# Values of maximum gap near the Fermi level and maximum atomic spin moment for point defects in crystals that contain fluorine

The table below holds the maximum gap near the Fermi level and maximum atomic spin moment of 7 point defects in crystals that contain fluorine. All values were calculated with WC in SIESTA 5.4.2.

\begin{tabular}{lrrrr}
\hline
crystal & crystal structure & defect & max. gap near the Fermi level (eV) & max. spin moment of an atom (μB) \\
\hline
H4NF & P6\_3mc & Si-doped, cell of 36 atoms & 5.40 & 0.15 \\
InBF4 & Pnma & F vacancy (site 1 of 3), cell of 23 atoms & 1.98 & 0.40 \\
CaF2 & fluorite & Ca vacancy, cell of 23 atoms & 7.57 & 0.19 \\
CaHF & half-Heusler & La-doped, cell of 24 atoms & 3.61 & 0.26 \\
LiAsF6 & R-3 & Sn-doped, cell of 32 atoms & 4.61 & 0.13 \\
NiSnF6 & R-3 & In-doped, cell of 32 atoms & 1.13 & 1.83 \\
CdF2 & fluorite & Cd vacancy, cell of 23 atoms & 3.43 & 0.16 \\
\hline
\end{tabular}

In the table, the largest maximum gap near the Fermi level belongs to the Ca vacancy in CaF2 (7.57 eV) and the smallest maximum gap near the Fermi level to In-doped NiSnF6 (1.13 eV). As a tendency, crystals whose maximum atomic spin moment is larger have a smaller maximum gap near the Fermi level. An exception is the Ca vacancy in CaF2: its maximum atomic spin moment is larger than that of Sn-doped LiAsF6 (0.19 μB against 0.13 μB), yet its maximum gap near the Fermi level is larger (7.57 eV against 4.61 eV).